We used GPAW with PBE to calculate the mean nearest-neighbour distance, elastic constant C12 and elastic constant C13 of 7 crystals that contain selenium. The table shows what came out.

```
crystal    structure  mean nearest-neighbour distance (Å)  C12 (GPa)  C13 (GPa)
NaLiSe2     P6_3/mmc                                2.668         24         12
Na3AsSe4     P-42_1c                                2.613         12         13
Na2Li2SeS        R3m                                2.708         23         25
BeSe        wurtzite                                2.243         44         29
MgZnSeS          R3m                                2.450         41         34
Ge2TeSe         R-3m                                2.883         20         34
Zn2SeS         P-4m2                                2.399         28         51
```

Ge2TeSe comes out with the largest mean nearest-neighbour distance in the table, 2.883 Å, while BeSe has the smallest, 2.243 Å. In general, the mean nearest-neighbour distance goes down as the elastic constant C12 goes up, although not in every case. This does not hold for Na2Li2SeS and Na3AsSe4, though: the elastic constant C12 of Na2Li2SeS is higher (23 GPa compared with 12 GPa), yet its mean nearest-neighbour distance is larger than that of Na3AsSe4 (2.708 Å compared with 2.613 Å).